Point defects in crystals that contain molybdenum: change in volume per atom, distance to the site's neighbours, substitution energy and maximum gap near the Fermi level

The table below lists the change in volume per atom, distance to the site's neighbours, substitution energy and maximum gap near the Fermi level of 6 point defects in crystals that contain molybdenum, all calculated with PBEsol in VASP 6.6.1.

| crystal | crystal structure | defect | change in volume (%) | mean distance to neighbours (Å) | substitution energy (eV) | max. gap near the Fermi level (eV) |
|---|---|---|---|---|---|---|
| MoPO5 | P4/n | Si-doped, cell of 28 atoms | 2.30 | 1.62 | -1.45 | 2.177 |
| WMoO6 | Cmcm | Ta-doped, cell of 32 atoms | 0.74 | 1.94 | -0.55 | 0.522 |
| MoN2 | P6_3/mmc | Nb-doped, cell of 24 atoms | 1.00 | 2.11 | -0.35 | 0.866 |
| K3Mo2IO7 | P6_3/mmc | Nb-doped, cell of 26 atoms | 0.82 | 1.86 | 0.00 | 2.045 |
| Re2MoSe4 | P1 | W-doped, cell of 28 atoms | -0.09 | 2.62 | 0.12 | 0.866 |
| W3MoO12 | Pmm2 | V-doped, cell of 32 atoms | -0.77 | 1.82 | 1.68 | 0.406 |

V-doped W3MoO12 has the highest substitution energy in the table at 1.68 eV, while Si-doped MoPO5 has the lowest at -1.45 eV. There is a general tendency for the change in volume per atom to be smaller where the substitution energy is higher, with some exceptions. This does not hold for Nb-doped MoN2 and Ta-doped WMoO6: the substitution energy of Nb-doped MoN2 is higher (-0.35 eV compared with -0.55 eV), but its change in volume per atom is larger, 1.00 % against 0.74 %. For all of these, the defects are neutral and the energies are referenced to atoms exchanged with the pure elements.